### Table of Debye temperature and volume per atom for crystals that contain niobium

Consider 9 crystals that contain niobium. For each of them, Debye temperature and volume per atom were calculated with SevenNet-l3i5, using SevenNet, and the results are collected in the table.

| crystal | structure | elastic Debye temperature (K) | volume per atom (Å³) |
|---|---|---|---|
| NbAlO4 | P2/c | 570.00 | 10.4 |
| Li2NbPO6 | R3 | 483.06 | 10.0 |
| TaNb3N4 | P2_1/m | 477.84 | 11.1 |
| Ta2Nb3N5 | C2/m | 410.05 | 11.0 |
| ZrNb2Pb3O9 | Pm | 339.11 | 14.4 |
| TaNbS8 | P422 | 312.02 | 19.2 |
| ScNbPb2O6 | Amm2 | 309.26 | 14.4 |
| Nb6InSn | Pm-3 | 279.15 | 19.0 |
| Ta3Nb3HgSn | R3 | 223.12 | 18.9 |

At the top of the range stands TaNbS8, with a volume per atom of 19.2 Å³. At the bottom stands Li2NbPO6, with 10.0 Å³. If the rows are compared pairwise, the one with the higher Debye temperature usually has the smaller volume per atom. Against the tendency, TaNbS8 combines a higher Debye temperature than Ta3Nb3HgSn (312.02 K against 223.12 K) with a volume per atom that is larger (19.2 Å³ against 18.9 Å³). Averaged over the 4 crystals that contain oxygen, the volume per atom comes to 12.3 Å³, compared with 15.8 Å³ for the rest.

Not all of the crystals here need be makeable, and calculations of this kind cannot settle that. Some exist only on paper.